## The density of states near the Fermi level, surface energy and work function of films with (11-20) faces that contain arsenic

This table covers 6 films with (11-20) faces that contain arsenic. Their density of states near the Fermi level, surface energy and work function were obtained from calculations with r2SCAN in GPAW 26.7.0.

\begin{tabular}{lrrrrr}
\hline
crystal & crystal structure & film & DOS within 0.2 eV of the Fermi level (states/eV per atom) & surface energy (J/m²) & work function (eV) \\
\hline
CdSnAs2(11-20) & R-3m & 8.0 Å & 0.4 & 0.532 & 4.8 \\
In2AsP(11-20) & R-3m & 5.9 Å & 0.7 & 0.779 & 4.7 \\
SbAs(11-20) & R3m & 18.3 Å & 0.2 & 0.587 & 4.7 \\
Ni2BiAs(11-20) & P-6m2 & 7.6 Å & 0.6 & 0.803 & 4.6 \\
V2AsC(11-20) & P6\_3/mmc & 7.7 Å & 0.8 & 2.283 & 4.6 \\
BaPdAs(11-20) & P-6m2 & 8.6 Å & 0.7 & 0.841 & 3.2 \\
\hline
\end{tabular}

The density of states near the Fermi level is highest for V2AsC(11-20), with 0.8 states/eV per atom, and lowest for SbAs(11-20), with 0.2 states/eV per atom. A higher surface energy tends to go with a higher density of states near the Fermi level, although not in every case. Take SbAs(11-20) and CdSnAs2(11-20). The surface energy of SbAs(11-20) is higher, 0.587 J/m² against 0.532 J/m², but its density of states near the Fermi level, 0.2 states/eV per atom, is lower than that of CdSnAs2(11-20), 0.4 states/eV per atom.